The data set contains 10 films with (111) faces. For each, the surface energy and mean nearest-neighbour distance were calculated with MEAM, using LAMMPS 22 Jul 2025.

```
crystal     crystal structure    film  surface energy (J/m²)  mean nearest-neighbour distance (Å)
Ag(111)                   fcc   9.6 Å                   0.83                               2.8365
Ir(111)                   fcc   4.5 Å                   2.84                               2.7153
CoPt3(111)         Cu3Au type  11.1 Å                   1.86                               2.6768
VPt3(111)          Cu3Au type   8.9 Å                   2.06                               2.6743
Fe3Pd(111)         Cu3Au type   4.2 Å                   1.97                               2.5410
AlFe3(111)         Cu3Au type   4.2 Å                   1.87                               2.5105
Cu(111)                   fcc   8.4 Å                   1.17                               2.5099
FeNi3(111)         Cu3Au type   6.0 Å                   1.92                               2.4830
Ni(111)                   fcc   8.0 Å                   1.60                               2.4663
Co(111)                 Fd-3m   9.4 Å                   1.86                               2.3744
```

The surface energy ranges from 0.83 J/m² for Ag(111) to 2.84 J/m² for Ir(111). In this table, the mean nearest-neighbour distance and the surface energy show no clear relation.